### Volume per atom and density across crystals of two elements

Below you'll find volume per atom and density for 12 crystals of two elements. These are calculated values. I used VASP 6.6.1 with PBE. The mean atomic mass is not a result of the runs. It comes from the formula.

```
crystal    structure  mean atomic mass (u)  volume per atom (Å³)  density (g/cm³)
BC7             P3m1                    12                  5.93             3.32
InF7           Fm-3m                    31                 10.11             5.09
Si2C            P2_1                    23                 12.98             2.91
TiSi2           C2/m                    35                 14.83             3.88
IrMo2    cubic Laves                   128                 15.77            13.48
NaPd          P6/mmm                    65                 18.96             5.67
Al5As          P-62m                    35                 23.10             2.51
InAg2       fluorite                   110                 23.19             7.89
Ta4Sb         I4/mmm                   169                 23.79            11.80
Cd2Te3          R-3c                   122                 33.06             6.10
Bi2Se3        P4/mmm                   131                 37.24             5.84
Rb2H          P4/nmm                    57                 55.14             1.73
```

The largest volume per atom in the table belongs to Rb2H (55.14 Å³). The smallest belongs to BC7 (5.93 Å³). There is a rough trend. A higher mean atomic mass mostly comes with a larger volume per atom. It doesn't hold for every pair. IrMo2 has a mean atomic mass of 128 u and Rb2H one of 57 u. Still, the volume per atom of IrMo2 (15.77 Å³) is smaller than that of Rb2H (55.14 Å³). With PBE, volumes tend to be slightly too large. That makes the densities slightly too low.